Change in volume per atom and distance to the site's neighbours of point defects in crystals that contain mercury

The table below lists 8 point defects in crystals that contain mercury with their change in volume per atom and distance to the site's neighbours, all calculated with r2SCAN+SOC in the unnamed plane-wave code.

```
crystal      crystal structure                      defect  change in volume (%)  mean distance to neighbours (Å)
Cu2HgGeS4               Pmn2_1  Si-doped, cell of 32 atoms                  -0.9                             2.15
CdHgTeS                  P-4m2                      25% Ga                  -0.9                             2.50
Cu2HgSiTe4               I-42m  Ge-doped, cell of 40 atoms                   0.5                             2.64
Cd3Hg2SeS4               I-4m2  Sb-doped, cell of 30 atoms                   2.0                             2.65
MgZn2Hg2Te5              I-4m2  Au-doped, cell of 50 atoms                  -0.6                             2.73
ZnHgSn2Sb4                 I-4                    12.5% Tl                   0.7                             2.88
HgS                zinc blende                     3.7% Cl                   1.2                             2.91
Cu2HgSnTe4               I-42m  Bi-doped, cell of 32 atoms                   2.3                             3.07
```

Bi-doped Cu2HgSnTe4 has the largest distance to the site's neighbours in the table at 3.07 Å, and Si-doped Cu2HgGeS4 the smallest distance to the site's neighbours at 2.15 Å. There is a tendency for the distance to the site's neighbours to be larger where the change in volume per atom is larger. Sb-doped Cd3Hg2SeS4 and ZnHgSn2Sb4 with 12.5% Tl go against this: the change in volume per atom of Sb-doped Cd3Hg2SeS4 is larger (2.0 % against 0.7 %), yet its distance to the site's neighbours is smaller (2.65 Å against 2.88 Å). The 4 crystals that contain sulfur have a mean distance to the site's neighbours of 2.55 Å, against 2.83 Å for the rest.